We calculated the density of states near the Fermi level and work function for 6 films with (110) faces with PBEsol in GPAW. The results are given in the table.

| crystal | crystal structure | film | DOS within 0.2 eV of the Fermi level (states/eV per atom) | work function (eV) |
|---|---|---|---|---|
| MnFeNi2(110) | Pmmm | 6.0 Å | 1.23 | 4.887 |
| TiZn2Pd(110) | P4/mmm | 4.2 Å | 0.95 | 4.479 |
| Ti2Ni3Pt3Si3Ge(110) | – | 7 Å, Ti at the surface | 0.56 | 4.442 |
| ZnAlPd(110) | half-Heusler | 8.3 Å | 0.39 | 4.116 |
| Ga4In2Cu3Au9(110) | – | 8 Å, Ga at the surface | 0.36 | 4.758 |
| AlPt(110) | – | 13 Å, Al at the surface | 0.35 | 4.839 |

Comparing the columns for density of states near the Fermi level and work function revealed no clear tendency in either direction. The density of states near the Fermi level was highest for MnFeNi2(110) and lowest for AlPt(110), with values of 1.23 states/eV per atom and 0.35 states/eV per atom.